Lattice parameter a and density computed for crystals of space group Fm-3m that contain platinum

The table listed the lattice parameter a and density of 7 crystals of space group Fm-3m that contain platinum, calculated with EAM in LAMMPS. Mean atomic masses were taken from the composition given by each formula and were not part of the calculated results.

```
crystal,mean atomic mass (u),a (Å),density (g/cm³)
PdPt3,172.9,6.28,18.58
Ni7Pt,75.7,7.08,11.34
FeNi6Pt,75.4,7.08,11.31
CoNi6Pt,75.8,7.09,11.31
FeCo6Pt,75.6,7.14,11.01
Co7Pt,76.0,7.16,11.00
Al7Pt,48.0,7.95,5.07
```

The lattice parameter a ranged from 6.28 Å for PdPt3 to 7.95 Å for Al7Pt. A larger lattice parameter a mostly went together with a lower density.